This table records the calculated mean nearest-neighbour distance and elastic constant C13 for 7 crystals of four elements. All calculations were done with PET-OMat-S+D3(BJ) in UPET 0.3.1.

| crystal | mean nearest-neighbour distance (Å) | C13 (GPa) |
|---|---|---|
| BaHfFe2O6 (R3) | 2.06 | 67 |
| LaFe2BiO6 (R3) | 2.08 | 71 |
| Na2SbNO6 (R32) | 1.71 | 13 |
| SrGaGeH (P3m1) | 2.12 | 25 |
| Ga2CdPbAs4 (I-42m) | 2.53 | 43 |
| YBiSe2S (R3m) | 2.78 | 18 |
| Al4GaInP6 (P3m1) | 2.37 | 44 |

Within this set, knowing the elastic constant C13 of a crystal said little about its mean nearest-neighbour distance. Of the crystals in the table, LaFe2BiO6 had the highest elastic constant C13, at 71 GPa, and Na2SbNO6 the lowest elastic constant C13, at 13 GPa.